Calculations with SevenNet-0 in SevenNet give the outward shift of the neighbours, maximum shift of a host atom and defect formation energy of the 20 zinc vacancies listed here.

| crystal | crystal structure | defect | mean outward shift of neighbours (Å) | max. shift of a host atom (Å) | defect formation energy (eV) |
|---|---|---|---|---|---|
| Zn3CdSn2O8 | Pm | Zn vacancy (site 1 of 3), cell of 27 atoms | 0.101 | 1.792 | 4.05 |
| Zn4SO3 | P-43m | Zn vacancy, cell of 31 atoms | 0.147 | 0.464 | 3.45 |
| ZnCuO2 | P3m1 | Zn vacancy, cell of 35 atoms | 0.246 | 0.457 | 3.81 |
| MgZn2O3 | P3m1 | Zn vacancy (site 2 of 4), cell of 35 atoms | 0.421 | 0.437 | 5.28 |
| Mg2Zn2CdO5 | R3m | Zn vacancy (site 1 of 2), cell of 29 atoms | 0.341 | 0.404 | 5.29 |
| Zn3CdO4 | P3m1 | Zn vacancy (site 1 of 3), cell of 31 atoms | 0.258 | 0.399 | 5.02 |
| Zn6CdO7 | C2/m | Zn vacancy (site 2 of 3), cell of 41 atoms | 0.173 | 0.289 | 3.01 |
| HfZn2GeO6 | R3 | Zn vacancy (site 2 of 2), cell of 39 atoms | 0.130 | 0.284 | 4.19 |
| MgZn5O6 | Cm | Zn vacancy (site 4 of 5), cell of 23 atoms | 0.219 | 0.282 | 5.47 |
| Zn2TeSe | P3m1 | Zn vacancy (next to 1 Se and 3 Te), cell of 35 atoms | −0.235 | 0.279 | 1.54 |
| Zn2Hg2SeS3 | P3m1 | Zn vacancy (site 2 of 2), cell of 31 atoms | −0.011 | 0.234 | 2.90 |
| MgZnGe2O6 | R3 | Zn vacancy, cell of 39 atoms | 0.091 | 0.170 | 4.74 |
| Zn3SeS2 | P3m1 | Zn vacancy (site 2 of 6), cell of 35 atoms | −0.048 | 0.159 | 2.87 |
| MgZnSn2O6 | R3 | Zn vacancy, cell of 39 atoms | 0.134 | 0.148 | 4.94 |
| MgZn3O4 | Pm-3m | Zn vacancy, cell of 31 atoms | 0.137 | 0.147 | 3.68 |
| Zn6Cd2SeS7 | P3m1 | Zn vacancy (site 3 of 6), cell of 47 atoms | 0.020 | 0.126 | 3.30 |
| Zn | hcp | Zn vacancy, cell of 35 atoms | −0.074 | 0.122 | 0.34 |
| Zn5Cd2Se2S5 | R3m | Zn vacancy (site 1 of 5), cell of 41 atoms | 0.055 | 0.119 | 3.39 |
| MgZnCd2S4 | P3m1 | Zn vacancy, +0.5% biaxial strain in the (0001) plane, cell of 31 atoms | 0.012 | 0.099 | 3.54 |
| Mg2Zn3S5 | R3m | Zn vacancy (site 2 of 3), cell of 29 atoms | 0.054 | 0.083 | 3.77 |

Among these crystals, the outward shift of the neighbours is largest for the Zn vacancy in MgZn2O3 and smallest for the Zn vacancy in Zn2TeSe, at 0.421 Å and −0.235 Å respectively. The defect formation energy generally follows the outward shift of the neighbours. A larger outward shift of the neighbours usually comes with a higher defect formation energy, though not in every case.

One counterexample is the Zn vacancy in Zn6CdO7, whose outward shift of the neighbours of 0.173 Å is larger than that of the Zn vacancy in MgZnGe2O6 (0.091 Å), although its defect formation energy, 3.01 eV, is lower than the 4.74 eV of the Zn vacancy in MgZnGe2O6. Grouping the table shows a mean outward shift of the neighbours of 0.200 Å among the 12 crystals that contain oxygen and of −0.028 Å among the remainder.

All defects considered are neutral. Their energies refer to atoms exchanged with the pure elements.